The table lists the mean nearest-neighbour distance and density of 11 crystals of space group P-4m2, as calculated with SevenNet-0 in SevenNet. The values of mean atomic mass were obtained from the formula, not from the calculations.

| crystal | mean nearest-neighbour distance (Å) | mean atomic mass (u) | density (g/cm³) |
|---|---|---|---|
| Ti3SiO8 | 1.74 | 25 | 1.82 |
| B2AsP | 2.01 | 32 | 4.12 |
| ZrHf3O8 | 2.07 | 63 | 9.17 |
| ZnGeP2 | 2.37 | 50 | 4.05 |
| Ga6AsP5 | 2.39 | 54 | 4.22 |
| Al2AsP | 2.41 | 40 | 3.00 |
| MgGeP2 | 2.41 | 40 | 2.93 |
| Ga2AsP | 2.42 | 61 | 4.60 |
| CdZnS2 | 2.43 | 60 | 4.35 |
| CdGeP2 | 2.43 | 62 | 4.43 |
| ZnCdTe2 | 2.74 | 108 | 5.48 |

Crystals with a higher mean atomic mass tend to have a larger mean nearest-neighbour distance as well. One exception is given by ZrHf3O8, whose mean atomic mass (63 u) is higher than that of Al2AsP (40 u) while its mean nearest-neighbour distance (2.07 Å) is smaller than that of Al2AsP (2.41 Å). The largest mean nearest-neighbour distance in the table is found for ZnCdTe2 (2.74 Å), the smallest for Ti3SiO8 (1.74 Å).